### Worked example: electron affinity and ionisation energy of films with (110) faces that contain tin

For this exercise we calculated the electron affinity and ionisation energy of 16 films with (110) faces that contain tin with r2SCAN, using the unnamed code, and collected the results in the table.

| crystal | crystal structure | film | electron affinity (eV) | ionisation energy (eV) |
|---|---|---|---|---|
| SnO2(110) | Pbcn | 11.0 Å | 5.7 | 7.5 |
| SnSiO4(110) | C222_1 | 5.1 Å | 5.2 | 8.6 |
| SnSeS(110) | Imma | 8.0 Å | 5.1 | 6.1 |
| Sn3TeSe3S2(110) | – | 8 Å, Te at the surface | 4.9 | 5.5 |
| BeSnP2(110) | – | 10 Å, P at the surface | 4.7 | 5.4 |
| Be5Sn5As4P6(110) | – | 10 Å, As at the surface | 4.6 | 5.1 |
| BeSnSb2(110) | I-42d | 19.2 Å | 4.5 | 4.7 |
| BeSnAs2(110) | I-42d | 11.9 Å | 4.5 | 5.1 |
| Be5Sn5Sb4P6(110) | – | 10 Å, Sb at the surface | 4.2 | 4.8 |
| HfTiNi2Sn2(110) | Pmn2_1 | 11.5 Å | 4.1 | 4.1 |
| CdSn4Se5(110) | I4/m | 13.2 Å | 3.8 | 4.3 |
| GeSn4Te5(110) | I4 | 13.9 Å | 3.6 | 4.6 |
| Sn(110) | diamond | 4.7 Å, H-capped | 3.4 | 5.0 |
| ThPdSn(110) | half-Heusler | 9.5 Å | 3.3 | 3.5 |
| Ba2Sn3O8(110) | C2/m | 5.7 Å | 2.5 | 5.0 |
| Sr2SnO4(110) | Cmce | 7.8 Å | 2.2 | 5.1 |

In most cases, the crystal with the higher ionisation energy also has the larger electron affinity. Compare Sr2SnO4(110) with HfTiNi2Sn2(110). Although Sr2SnO4(110) has the higher ionisation energy of the two (5.1 eV against 4.1 eV), its electron affinity of 2.2 eV is smaller than the 4.1 eV of HfTiNi2Sn2(110). The ionisation energy is highest for SnSiO4(110), at 8.6 eV, and lowest for ThPdSn(110), at 3.5 eV. If we take only the 4 crystals that contain oxygen, we find a mean ionisation energy of 6.5 eV, compared with 4.8 eV for all others. With an ionisation energy of 5.1 eV and 5.0 eV, Be5Sn5As4P6(110) and Ba2Sn3O8(110) are almost alike in this respect. Their electron affinity is not: 4.6 eV against 2.5 eV.